Values for density and minimum direct gap of 8 crystals of two elements come from revPBE calculations run in GPAW. The mean atomic mass column is taken from the formula, not calculated.

| crystal | structure | density (g/cm³) | mean atomic mass (u) | minimum direct gap (eV) |
|---|---|---|---|---|
| SnC | wurtzite | 6.5 | 65 | 0.73 |
| CO2 | Fd-3m | 2.3 | 15 | 3.72 |
| PbSe | rock salt | 7.7 | 143 | 0.52 |
| ZrO2 | P2_1/c | 5.6 | 41 | 3.75 |
| InF3 | ReO3 type | 3.8 | 43 | 4.08 |
| Sn3N4 | Fd-3m | 7.1 | 59 | 0.19 |
| PbS | rock salt | 7.2 | 120 | 0.59 |
| ZrO2 | I4_1/amd | 4.7 | 41 | 4.11 |

The density and the minimum direct gap tend to move in opposite directions: higher density, smaller minimum direct gap. ZrO2 (I4_1/amd) breaks the pattern relative to CO2, with a higher density (4.7 g/cm³ vs 2.3 g/cm³) but a larger minimum direct gap (4.11 eV vs 3.72 eV). Averaged over the 3 crystals that contain oxygen, the minimum direct gap is 3.86 eV, against 1.22 eV for the rest. The minimum direct gap ranges from 0.19 eV for Sn3N4 to 4.11 eV for ZrO2 (I4_1/amd). Densities from revPBE are usually slightly low, because the volumes it gives are slightly larger than measured.